### A table of work function and density of states near the Fermi level for films with (11-20) faces

Below you will find 14 films with (11-20) faces. Their work function and density of states near the Fermi level were calculated with r2SCAN, and VASP was the program used. For the geometry, the structures were taken as relaxed earlier with PBE.

```
crystal          crystal structure   film  work function (eV)  DOS within 0.2 eV of the Fermi level (states/eV per atom)
BaSi2(11-20)             CdI2 type  6.1 Å               3.266                                                      0.538
LaAl2Ge2(11-20)              P-3m1  6.5 Å               3.636                                                      0.309
Mo2N(11-20)                   R-3m  4.4 Å               3.925                                                      0.706
InTl(11-20)                   R-3m  5.2 Å               3.933                                                      0.554
MgB2(11-20)                 P6/mmm  4.6 Å               4.339                                                      0.458
RuMo(11-20)                WC type  5.5 Å               4.360                                                      1.098
CoNiPd(11-20)                 P3m1  5.3 Å               4.441                                                      0.889
Re(11-20)                      hcp  9.7 Å               4.445                                                      0.664
GaInTe2(11-20)                R-3m  6.4 Å               4.509                                                      0.255
Ni2PtSi6(11-20)              P-3m1  3.9 Å               4.601                                                      0.335
NaSn2As2(11-20)               R-3m  8.1 Å               4.612                                                      0.516
MoP(11-20)                 WC type  9.7 Å               4.640                                                      0.822
NaCuAs(11-20)             P6_3/mmc  4.1 Å               4.759                                                      0.860
CoAuAs2(11-20)               P-3m1  7.7 Å               5.028                                                      0.584
```

Next, look at density of states near the Fermi level against work function. Here the values do not follow any clear pattern. If we average separately, the 3 crystals that contain arsenic reach a mean work function of 4.800 eV, and the rest reach 4.190 eV.